Calculated elastic constant C44, bulk modulus, density of states near the Fermi level and mean nearest-neighbour distance of 7 crystals that contain antimony (PBEsol, VASP).

| crystal | C44 (GPa) | bulk modulus (GPa) | DOS within 0.2 eV of the Fermi level (states/eV per atom) | mean nearest-neighbour distance (Å) |
|---|---|---|---|---|
| CuPdSb2 (P-3m1) | 37.2 | 105 | 0.394 | 2.6730 |
| Mg2Sb (I4/mmm) | 7.1 | 49 | 0.284 | 2.9438 |
| Zn2CdSb2 (P-3m1) | 15.3 | 55 | 0.259 | 2.7799 |
| GaSbP6 (R3m) | 29.9 | 54 | 0.200 | 2.3183 |
| InBSb2 (P-4m2) | 35.9 | 62 | 0.128 | 2.4651 |
| Al2BSb2As (P3m1) | 28.6 | 62 | 0.099 | 2.4281 |
| Ga3InSb3As (P3m1) | 22.4 | 51 | 0.067 | 2.6065 |

The bulk modulus ranges from 49 GPa for Mg2Sb to 105 GPa for CuPdSb2. Crystals with a higher bulk modulus mostly have a higher elastic constant C44. The trend does not hold for Zn2CdSb2 and GaSbP6. Zn2CdSb2 has the higher bulk modulus, 55 GPa against 54 GPa, but its elastic constant C44 is lower, 15.3 GPa against 29.9 GPa.